**Defect formation energy, outward shift of the neighbours and maximum shift of a host atom in a set of point defects in crystals that contain tantalum**

The table below gives the defect formation energy, outward shift of the neighbours and maximum shift of a host atom of 18 point defects in crystals that contain tantalum, calculated with r2SCAN in VASP 6.6.1.

| crystal | crystal structure | defect | defect formation energy (eV) | mean outward shift of neighbours (Å) | max. shift of a host atom (Å) |
|---|---|---|---|---|---|
| KTaO3 | cubic perovskite | O vacancy, cell of 39 atoms | 6.6 | 0.1 | 0.06 |
| TiTaCN | P4/mmm | Ta vacancy, cell of 31 atoms | 2.3 | 0.0 | 0.13 |
| Ta2Nb4AsP5 | Cm | As-on-P antisite (site 2 of 5), cell of 36 atoms | 0.7 | 0.0 | 0.05 |
| TaV2 | cubic Laves | Ta vacancy, cell of 23 atoms | 5.8 | 0.1 | 0.08 |
| NaTaN2 | R-3m | Ta vacancy, cell of 27 atoms | 11.8 | 0.2 | 0.20 |
| YScTa2O8 | P2 | O vacancy (next to 2 Ta and 1 Y), cell of 23 atoms | 6.4 | 0.0 | 0.11 |
| TaVC2 | P4/mmm | Ta vacancy, cell of 31 atoms | 4.9 | 0.0 | 0.14 |
| LaTaO4 | P2_1/c | O vacancy (site 1 of 4), cell of 23 atoms | 6.5 | 0.1 | 0.15 |
| TaNbN2 | Cm | Nb vacancy (site 1 of 2), cell of 23 atoms | 3.5 | 0.1 | 0.15 |
| TiTaWN3 | P3m1 | Ti vacancy, cell of 23 atoms | 3.0 | 0.1 | 0.11 |
| HfTa2NbC4 | Cmmm | Ta-on-Nb antisite, cell of 32 atoms | -0.1 | 0.0 | 0.02 |
| Ta2WMoP4 | Cm | Mo-on-Ta antisite (site 1 of 2), cell of 24 atoms | 0.7 | 0.0 | 0.03 |
| TaNb2N3 | P-6m2 | Ta vacancy, cell of 23 atoms | 4.0 | 0.1 | 0.12 |
| Hf2TaNbN4 | P3m1 | Ta-on-Nb antisite, cell of 32 atoms | 0.2 | 0.0 | 0.02 |
| Ti2TaNbC4 | R3m | Nb-on-Ti antisite (site 2 of 2), cell of 32 atoms | 0.7 | 0.0 | 0.02 |
| ScTaC2 | Pmmn | Ta vacancy, cell of 31 atoms | 9.6 | 0.1 | 0.16 |
| TaNb7N8 | Fmm2 | N vacancy (site 3 of 3), cell of 31 atoms | 4.9 | 0.0 | 0.02 |
| HfTa2Si6 | C222 | Ta-on-Hf antisite, cell of 36 atoms | 0.2 | 0.0 | 0.03 |

The O vacancy in KTaO3 and the O vacancy in LaTaO4 are practically level in defect formation energy, with 6.6 eV and 6.5 eV, yet their maximum shift of a host atom differs clearly, being 0.06 Å for the former and 0.15 Å for the latter. Crystals with a higher defect formation energy tend, on the whole, to have a larger maximum shift of a host atom as well. An exception is the O vacancy in KTaO3 compared with the Nb vacancy in TaNbN2: although the defect formation energy of the O vacancy in KTaO3 is higher (6.6 eV against 3.5 eV), its maximum shift of a host atom is smaller (0.06 Å against 0.15 Å). Splitting the table, the 3 entries that contain hafnium average 0.02 Å in maximum shift of a host atom, compared with 0.10 Å for the others. Each defect is neutral, and the energies given correspond to exchange of atoms with the pure elements.